**Computed maximum shift of a host atom, outward shift of the neighbours and defect formation energy for tantalum vacancies**

This table holds maximum shift of a host atom, outward shift of the neighbours and defect formation energy for 8 tantalum vacancies. The calculations used PET-MAD-S 1.6 as implemented in UPET.

| crystal | crystal structure | defect | max. shift of a host atom (Å) | mean outward shift of neighbours (Å) | defect formation energy (eV) |
|---|---|---|---|---|---|
| Ba3TiTa2O9 | P-3m1 | Ta vacancy, cell of 44 atoms | 0.28 | 0.2 | 0.140 |
| TaNbN2 | P-6m2 | Ta vacancy, cell of 35 atoms | 0.13 | 0.1 | 0.950 |
| Ta3Al5 | Pmmm | Ta vacancy (next to 10 Al and 2 Ta), cell of 31 atoms | 0.12 | 0.0 | 1.261 |
| TaC | I4/mmm | Ta vacancy, −1.6% biaxial strain in the (001) plane, cell of 31 atoms | 0.06 | 0.0 | 2.276 |
| Ta2Nb3N5 | P-6m2 | Ta vacancy, cell of 39 atoms | 0.14 | 0.1 | 2.998 |
| Ta4C3 | R3m | Ta vacancy (site 4 of 4), cell of 27 atoms | 0.08 | 0.0 | 4.073 |
| ZrTa3C4 | Pm-3m | Ta vacancy, cell of 31 atoms | 0.08 | 0.0 | 4.959 |
| ZrTaCN | P3m1 | Ta vacancy, cell of 35 atoms | 0.16 | 0.1 | 5.073 |

A larger maximum shift of a host atom tends to go with a larger outward shift of the neighbours. In maximum shift of a host atom, the Ta vacancy in TaC sits at the bottom with 0.06 Å. The Ta vacancy in Ba3TiTa2O9 sits at the top with 0.28 Å. For the 4 crystals that contain carbon, the maximum shift of a host atom averages 0.10 Å. The remaining crystals average 0.17 Å.

All defects are neutral, and their energies refer to exchange of atoms with the pure elements.